### Selected crystals of four elements and their calculated volume per atom, formation energy and density

The following table presents the volume per atom, formation energy and density of 17 crystals of four elements, as calculated with PBE using VASP. The mean atomic mass given in the table is not a result of the calculations. It follows directly from the chemical formula.

```
crystal,volume per atom (Å³),mean atomic mass (u),formation energy (eV/atom),density (g/cm³)
Sr2ZrMnO6 (P4/mmm),12.853,41.74,-2.742,5.39
SrSc2SnO6 (R32),13.333,39.22,-2.692,4.89
Ti2NiCuO6 (R3),10.340,31.40,-2.030,5.04
ZrSnPb2O6 (I4mm),14.567,72.03,-1.954,8.21
ScMn2SbO6 (R3),11.905,37.26,-1.948,5.20
Li2VCo3O8 (R3m),9.426,26.40,-1.574,4.65
Sc2GaInN4 (P1),14.190,41.31,-0.882,4.83
ScGaAu2S4 (P-3m1),22.019,79.61,-0.794,6.00
LaYRh6Sn4 (P6/mmm),20.128,110.01,-0.617,9.08
Ag3Bi2SbO6 (P-3m1),15.639,79.94,-0.587,8.49
CeCuSiH (P-3m1),15.049,58.19,-0.552,6.42
NiPtRu6Si4 (Pm),13.203,81.04,-0.419,10.19
Ti2NbRu4W (Pmmm),15.001,97.09,-0.368,10.75
Al3Ga4As4N3 (R3m),17.972,50.11,-0.229,4.63
Al2In4P3N3 (Cm),18.817,54.02,-0.170,4.77
Co10B4TeC (I422),9.387,48.26,-0.050,8.54
Ga3In2As3N2 (Imm2),20.275,69.16,-0.044,5.66
```

- As a rule, though with some deviations, the crystals whose mean atomic mass is higher are also those whose volume per atom is larger.
- One deviation concerns NiPtRu6Si4 and Al3Ga4As4N3. The mean atomic mass is higher for NiPtRu6Si4, at 81.04 u against 50.11 u, but the volume per atom of NiPtRu6Si4, 13.203 Å³, is smaller than that of Al3Ga4As4N3, 17.972 Å³.
- A comparison of averages gives a mean volume per atom of 18.614 Å³ for the 4 crystals that contain gallium, against 13.819 Å³ for all other entries.